## Surface energy, work function and mean nearest-neighbour distance in films that contain sulfur

For 8 films that contain sulfur, the table gives the surface energy, work function and mean nearest-neighbour distance as calculated with LDA in the unnamed code.

```
crystal        crystal structure    film  surface energy (J/m²)  work function (eV)  mean nearest-neighbour distance (Å)
MnNiS2(10-10)               R-3m   3.8 Å                   0.21               5.317                                2.108
Cu2SnS3(010)                  Cc   5.6 Å                   0.61               5.165                                2.243
TiS(10-10)             NiAs type   5.5 Å                   1.34               4.243                                2.366
MnZnS2(110)               P4/mmm   4.9 Å                   0.50               4.713                                2.399
TaPbS2(11-20)           P6_3/mmc   6.6 Å                   1.30               4.352                                2.485
ThS(110)               rock salt   6.0 Å                   1.53               3.310                                2.756
PbS(110)               rock salt  10.4 Å                   0.63               4.496                                2.810
Y4Te4SeS(100)               Imm2   4.4 Å                   0.67               5.180                                2.818
```

On the whole, the crystals with the higher surface energy have the smaller work function. Compare Y4Te4SeS(100) and MnZnS2(110). The surface energy of Y4Te4SeS(100) is higher, 0.67 J/m² against 0.50 J/m², but its work function is larger: 5.180 eV against 4.713 eV. The work function ranges from 3.310 eV for ThS(110) to 5.317 eV for MnNiS2(10-10).